A comparison of electron affinity, surface energy and band gap across films with (11-20) faces that contain arsenic

The electron affinity, surface energy and band gap of 10 films with (11-20) faces that contain arsenic are given in the table below. None of these values is measured: each was calculated with LDA in GPAW.

| crystal | crystal structure | film | electron affinity (eV) | surface energy (J/m²) | band gap (eV) |
|---|---|---|---|---|---|
| Hg2AsI(11-20) | R3m | 4.4 Å | 3.80 | 0.16 | 2.00 |
| InBAs2(11-20) | R3m | 7.5 Å | 4.57 | 0.31 | 0.43 |
| GaInBiAs(11-20) | P3m1 | 4.3 Å | 3.81 | 0.44 | 1.34 |
| In2SbAs(11-20) | R3m | 8.8 Å | 4.18 | 0.53 | 0.72 |
| AlInSbAs(11-20) | P3m1 | 6.4 Å | 4.78 | 0.54 | 0.39 |
| BeSnAs2(11-20) | R3m | 3.9 Å | 4.65 | 0.68 | 0.71 |
| Al2SbAs(11-20) | R3m | 18.7 Å | 4.55 | 0.72 | 0.50 |
| AlGaInAs3(11-20) | P3m1 | 8.1 Å | 4.27 | 0.73 | 1.02 |
| CaBe2As2(11-20) | P-3m1 | 11.4 Å | 3.14 | 0.86 | 0.98 |
| Al2AsP(11-20) | P3m1 | 9.8 Å | 4.13 | 0.89 | 1.63 |

The surface energy is highest for Al2AsP(11-20), at 0.89 J/m², and lowest for Hg2AsI(11-20), at 0.16 J/m². The surface energy and the electron affinity do not appear to be related in any obvious way here. Taking the 4 crystals that contain aluminium on their own gives a mean surface energy of 0.72 J/m², while the rest of the table averages 0.50 J/m².